The table lists the band gap and maximum zone-centre phonon frequency without LO shift of 11 crystals of space group P6_3/m, calculated with PBEsol in the unnamed plane-wave code. Only the formula is needed for the mean atomic mass, so it does not depend on the calculations.

| crystal | mean atomic mass (u) | band gap (eV) | max. phonon at Γ, no LO shift (cm⁻¹) |
|---|---|---|---|
| Sn3P4 | 68.6 | 0.000 | 373.0 |
| Ba4Ta2O9 | 70.3 | 4.145 | 788.7 |
| Ge3N4 | 39.1 | 2.087 | 890.1 |
| Si3Sb4 | 81.6 | 0.000 | 336.2 |
| Si3N4 | 20.0 | 4.188 | 1040.2 |
| Ti4Al3 | 38.9 | 0.000 | 353.2 |
| Si3As3N | 46.1 | 0.269 | 832.2 |
| Si3P4 | 29.7 | 0.000 | 532.8 |
| Si3As4 | 54.8 | 0.000 | 405.7 |
| Ge3Sb4 | 100.7 | 0.000 | 211.9 |
| BaMo3Te3 | 115.4 | 0.000 | 259.1 |

A higher maximum zone-centre phonon frequency without LO shift mostly goes with a larger band gap in this table. The tendency does not hold for Ge3N4 and Ba4Ta2O9: Ge3N4 has the higher maximum zone-centre phonon frequency without LO shift, 890.1 cm⁻¹ against 788.7 cm⁻¹, but a smaller band gap, 2.087 eV against 4.145 eV. The 3 crystals that contain nitrogen have a mean maximum zone-centre phonon frequency without LO shift of 920.8 cm⁻¹. For the others, the mean is 407.6 cm⁻¹.

Compared with measurement, band gaps from PBEsol are usually too small.